**A look at the distance to the site's neighbours and density of states near the Fermi level of point defects in crystals that contain sulfur**

What follows is a table of distance to the site's neighbours and density of states near the Fermi level for 7 point defects in crystals that contain sulfur, all of it calculated with PBEsol in VASP.

```
crystal,crystal structure,defect,mean distance to neighbours (Å),DOS within 0.4 eV of the Fermi level (states/eV per atom)
TaBiSN2,P-6m2,"Si-doped, cell of 30 atoms",1.735,0.12
Co9S8,Fm-3m,"O-doped, cell of 34 atoms",2.104,0.46
Cr2CuS4,spinel,"Li-doped, cell of 28 atoms",2.290,0.44
NiS,NiAs type,5.56% Cr,2.430,0.70
CuS,P6_3/mmc,5.56% Br,2.529,0.38
Nb2CS2,–,"7.14% Sb, sheet",2.902,0.28
Ta2PdSe2S4,–,"25% As, sheet",2.944,0.24
```

If I sort the table by distance to the site's neighbours, Ta2PdSe2S4 with 25% As comes out on top at 2.944 Å and Si-doped TaBiSN2 at the bottom at 1.735 Å. In this table I find no clear connection between the density of states near the Fermi level and the distance to the site's neighbours.